The calculations cover 7 crystals that contain rubidium. They were run with PBEsol in VASP 6.6.1. The table collects the resulting band gap and mean nearest-neighbour distance.

\begin{tabular}{lrr}
\hline
crystal & band gap (eV) & mean nearest-neighbour distance (Å) \\
\hline
RbCdBr3 (P6\_3/mmc) & 2.7 & 2.9619 \\
RbTaO3 (cubic perovskite) & 2.0 & 2.1807 \\
CsRbMnHgF6 (F-43m) & 1.2 & 2.2171 \\
RbSrInP2 (P-4m2) & 0.4 & 2.9394 \\
Rb2LiTe3 (Cmcm) & 0.0 & 3.1165 \\
RbIn (Fd-3m) & 0.0 & 3.5302 \\
CsRb (P2\_1/m) & 0.0 & 4.9572 \\
\hline
\end{tabular}

A larger band gap usually means a smaller mean nearest-neighbour distance in this table. The link is a tendency, not an exact one. Compare RbCdBr3 with CsRbMnHgF6. The band gap of RbCdBr3 is larger, 2.7 eV against 1.2 eV. But the mean nearest-neighbour distance of RbCdBr3 is larger, 2.9619 Å against 2.2171 Å.